## Density, effective hole mass, minimum direct gap and volume per atom of crystals of three elements

This table records the density, effective hole mass, minimum direct gap and volume per atom obtained for 11 crystals of three elements. All values were calculated with HSEsol in VASP.

```
crystal	structure	density (g/cm³)	hole mass (mₑ)	minimum direct gap (eV)	volume per atom (Å³)
TiNiGe	half-Heusler	6.939	0.730	1.851	14.29
GaAuS2	I-42d	6.683	0.332	1.012	20.55
YGaO3	R3c	6.262	2.245	5.928	10.96
Zn3HgSe4	P-4m2	6.232	0.244	1.451	23.74
ZnBeTe2	Pmc2_1	5.521	0.339	2.652	24.78
CsNa2Bi	Heusler	4.839	0.138	0.604	33.28
CsNa2Sb	Heusler	3.937	0.249	1.420	31.71
CsNa2As	Heusler	3.789	0.264	1.271	27.81
ZnBeS2	Pmc2_1	3.475	0.567	4.441	16.55
CsNa2P	Heusler	3.312	0.332	1.689	26.30
LiGaS2	I-42d	3.001	0.574	4.262	19.48
```

YGaO3 had the largest effective hole mass in the table (2.245 mₑ), and CsNa2Bi had the smallest effective hole mass (0.138 mₑ). Crystals with a larger effective hole mass mostly had a smaller volume per atom. One exception was CsNa2As: its effective hole mass was larger than that of Zn3HgSe4 (0.264 mₑ against 0.244 mₑ), yet its volume per atom was larger (27.81 Å³ against 23.74 Å³).